Results for crystals of three elements: Fermi velocity and density of states near the Fermi level

Calculations with PBE in CP2K have given us the Fermi velocity and density of states near the Fermi level of 7 crystals of three elements, which are set out in the table below. We list the mean atomic mass only for reference, since it follows from the chemical formula and not from the calculations.

```
crystal	structure	mean Fermi velocity (×10⁵ m/s)	DOS within 0.2 eV of the Fermi level (states/eV per atom)	mean atomic mass (u)
ZrVB2	P4/mmm	6.095	0.390	40.95
ZrWGe2	Immm	5.877	0.520	105.08
NiPdSi	half-Heusler	6.635	0.614	64.40
VWB2	Pmm2	3.954	0.580	64.10
ZrAlN2	P-3m1	7.032	0.244	36.55
Zr2HfZn	Heusler	2.965	1.217	106.58
AlWN2	Imm2	3.839	0.321	59.71
```

On the whole, crystals with a higher mean atomic mass also tend to have a higher density of states near the Fermi level, although the trend is not without exceptions. Against this trend, ZrWGe2 combines a higher mean atomic mass than NiPdSi (105.08 u versus 64.40 u) with a density of states near the Fermi level that is lower (0.520 states/eV per atom versus 0.614 states/eV per atom). Of all the entries, Zr2HfZn shows the highest density of states near the Fermi level, namely 1.217 states/eV per atom, and ZrAlN2 the lowest, namely 0.244 states/eV per atom.